Below are the distance to the site's neighbours and substitution energy of 12 point defects in crystals that contain sulfur. They were calculated, not measured. The method was PBEsol, and the program was VASP 6.6.1.

```
crystal    crystal structure                            defect  mean distance to neighbours (Å)  substitution energy (eV)
Zn3Al2S6                  R3        As-doped, cell of 33 atoms                            2.338                      2.56
MgPbSeS                  R3m        Au-doped, cell of 28 atoms                            2.700                      1.92
AlTlS2              P6_3/mmc        Mn-doped, cell of 32 atoms                            2.409                      1.55
Hg4Se3S                 P3m1         P-doped, cell of 32 atoms                            2.457                      1.08
ZnAg2SnS4                I-4        Pb-doped, cell of 32 atoms                            2.537                      1.05
PtSeS                      –  P-doped, sheet, cell of 36 atoms                            2.342                      0.97
Na2TiCuS4              P-6m2        Nb-doped, cell of 32 atoms                            2.338                      0.68
ZnHgS2                  P3m1        Ag-doped, cell of 36 atoms                            2.427                      0.54
Ag3SbS3                  R3c        Si-doped, cell of 28 atoms                            2.232                      0.28
In2CuS4               spinel        Ge-doped, cell of 28 atoms                            2.454                      0.27
Ni3Pb2S2                R-3m        Cd-doped, cell of 28 atoms                            2.804                      0.04
Cd2SeS                  P3m1        Mg-doped, cell of 36 atoms                            2.507                     -1.48
```

The substitution energy ranges from -1.48 eV for Mg-doped Cd2SeS to 2.56 eV for As-doped Zn3Al2S6. In this table, the distance to the site's neighbours does not follow the substitution energy in any clear way.

The energies are for neutral defects. The pure elements serve as the source and sink of exchanged atoms.